For 7 crystals that contain caesium, we calculated the effective hole mass and band gap with LDA in Quantum ESPRESSO 7.5, and the results are collected below. The crystal structures were relaxed beforehand with r2SCAN. The mean atomic mass depends only on the formula, so it is not an outcome of the calculations.

```
crystal	structure	hole mass (mₑ)	mean atomic mass (u)	band gap (eV)
CsAuBr3	I4/mmm	0.188	114	0.603
CsTlCl3	Fm-3m	0.582	89	0.875
CsPbI3	cubic perovskite	0.134	144	1.310
CsPbI2Br	P4/mmm	0.139	135	1.317
CsPbIBr2	P4/mmm	0.145	125	1.340
CsPbBr3	cubic perovskite	0.151	116	1.525
CsTlF3	Fm-3m	0.883	79	2.015
```

In this set, CsPbI3 has the smallest effective hole mass, at 0.134 mₑ, and CsTlF3 the largest effective hole mass, at 0.883 mₑ. Without exception, the crystals fall in opposite sequences when ranked by mean atomic mass and by effective hole mass. Taking only the 4 crystals that contain lead, the mean effective hole mass is 0.142 mₑ. For the others it is 0.551 mₑ. Measured band gaps are usually larger than those calculated with LDA.